Calculated minimum direct gaps across crystals that contain tantalum

For 12 crystals that contain tantalum, we calculated minimum direct gaps with HSE06 as implemented in VASP 6.6.1, and the results are collected below. For the structures, we relied on a prior relaxation with PBE. The mean atomic mass in the table is not a calculated result: it follows directly from the chemical formula.

| crystal | minimum direct gap (eV) | mean atomic mass (u) |
|---|---|---|
| ScTiTaO6 (P4_2nm) | 3.8 | 41 |
| Ta3Al3N8 (R-3m) | 2.7 | 53 |
| LaMg2TaO6 (C2/m) | 4.6 | 46 |
| TaGaC2 (P6_3mc) | 1.8 | 69 |
| RbTaO3 (P4mm) | 4.2 | 63 |
| TaAgO3 (Fd-3m) | 3.2 | 67 |
| TaNbCu2S6 (Pmc2_1) | 1.1 | 59 |
| TaBiO4 (Pbcn) | 4.3 | 76 |
| TaTl3Se4 (I-43m) | 3.0 | 139 |
| TaNbAg2S6 (Pmc2_1) | 1.2 | 68 |
| Ba2TaBiO6 (Fm-3m) | 3.8 | 76 |
| Li2TaCo3O8 (R-3m) | 3.9 | 36 |

Sorting the table by mean atomic mass does not bring the minimum direct gap into any clear order. TaAgO3 and TaNbAg2S6 have nearly the same mean atomic mass (67 u and 68 u), but clearly different minimum direct gaps: 3.2 eV against 1.2 eV. Taking the 7 crystals that contain oxygen on their own gives a mean minimum direct gap of 4.0 eV, against 2.0 eV for the others.